## Table of density and volume per atom for crystals that contain tellurium

This table contains 7 crystals that contain tellurium. Their density and volume per atom were not taken from experiment but calculated with PBE in VASP. The column for the mean atomic mass is derived from the chemical formula of each crystal.

| crystal | structure | density (g/cm³) | volume per atom (Å³) | mean atomic mass (u) |
|---|---|---|---|---|
| Pt2Te | I4/mcm | 14.4 | 19.9 | 173 |
| SnTe3 | P4/mmm | 6.3 | 32.9 | 125 |
| MoTe2 | CdI2 type | 7.0 | 27.9 | 117 |
| ZnIn2Te4 | I-4 | 5.4 | 35.1 | 115 |
| Mg2Cd3Te5 | I-4m2 | 4.8 | 35.5 | 102 |
| CuTe | CsCl type | 7.8 | 20.3 | 96 |
| Be3CdTe4 | Pm-3m | 6.1 | 22.1 | 81 |

At the upper end of the range of volume per atom lies Mg2Cd3Te5 with 35.5 Å³. At the lower end lies Pt2Te with 19.9 Å³. In general, a larger volume per atom goes with a lower density in this table, although the relation does not hold for every pair. Against this tendency, the density of SnTe3 (6.3 g/cm³) is higher than that of Be3CdTe4 (6.1 g/cm³), even though the volume per atom of SnTe3 (32.9 Å³) is larger than that of Be3CdTe4 (22.1 Å³). The higher density of SnTe3 compared with Be3CdTe4 is explained by its mean atomic mass, 125 u against 81 u, which outweighs its larger volume per atom.

With PBE, volumes usually come out slightly too large, so the densities are slightly too low.